### Poisson's ratio, elastic constant C11 and minimum optical phonon frequency of crystals of space group P3m1

Here we look at 15 crystals of space group P3m1. Their Poisson's ratio, elastic constant C11 and minimum optical phonon frequency, given in the table, come from calculations with PBEsol carried out in VASP.

\begin{tabular}{lrrr}
\hline
crystal & Poisson's ratio & C11 (GPa) & min. optical phonon at Γ (cm⁻¹) \\
\hline
Ca2SbI & 0.4165 & 43.9 & 50.5 \\
ScAlAs2 & 0.4059 & 85.7 & 45.6 \\
Hg4TeS3 & 0.3813 & 72.1 & 14.5 \\
YAgS2 & 0.3801 & 116.6 & 66.1 \\
LaYS3 & 0.3720 & 103.1 & 84.1 \\
CdSnPbSe3 & 0.3226 & 91.7 & 55.4 \\
AlIn3N4 & 0.3176 & 229.7 & 66.0 \\
CuAsS2 & 0.3133 & 149.8 & 33.2 \\
In3NiCu & 0.3098 & 138.1 & 92.7 \\
AlGa3SbP3 & 0.2836 & 117.5 & 42.9 \\
ZnBeS2 & 0.2787 & 141.9 & 107.4 \\
NbCrC & 0.2756 & 465.7 & 218.3 \\
Ga5InSb6 & 0.2651 & 90.0 & 24.3 \\
Si5Ge & 0.2251 & 178.1 & 83.5 \\
B4Sb2AsP & 0.1699 & 276.0 & 78.7 \\
\hline
\end{tabular}

The elastic constant C11 ranges from 43.9 GPa for Ca2SbI up to 465.7 GPa for NbCrC. Broadly speaking, the crystals with a higher elastic constant C11 are those with a lower Poisson's ratio, though the link is a tendency rather than a rule. One exception is AlIn3N4 compared with Ga5InSb6. Its elastic constant C11 of 229.7 GPa exceeds the 90.0 GPa of Ga5InSb6, while its Poisson's ratio of 0.3176 is higher than the 0.2651 of Ga5InSb6.

It should be kept in mind that such calculations cannot tell us whether every one of these crystals can be made. Some are known only on paper.